# Band gaps for a set of crystals of space group I-4

The values below are calculated, not measured. They give the band gaps of 6 crystals of space group I-4, from optB88-vdW runs in Quantum ESPRESSO. The structures used here come from an earlier relaxation with r2SCAN. The mean atomic mass needs no calculation. The formula fixes it.

| crystal | band gap (eV) | mean atomic mass (u) |
|---|---|---|
| BeCd4Se5 | 0.9 | 85.35 |
| GaAg2BS4 | 1.6 | 53.06 |
| ZnAgAuGeTe4 | 0.0 | 119.16 |
| Mg4BeSe5 | 2.8 | 50.11 |
| ZnAg2GeTe4 | 0.0 | 108.02 |
| Zn4BeSe5 | 1.7 | 66.54 |

Group the crystals that contain selenium. There are 3 of them, with a mean band gap of 1.8 eV. The others average 0.5 eV. The table shows a trend. When the mean atomic mass is higher, the band gap is mostly smaller. Compare Zn4BeSe5 and GaAg2BS4: mean atomic mass 66.54 u and 53.06 u, band gap 1.7 eV and 1.6 eV. Here the crystal with the higher mean atomic mass has the larger band gap, against the trend.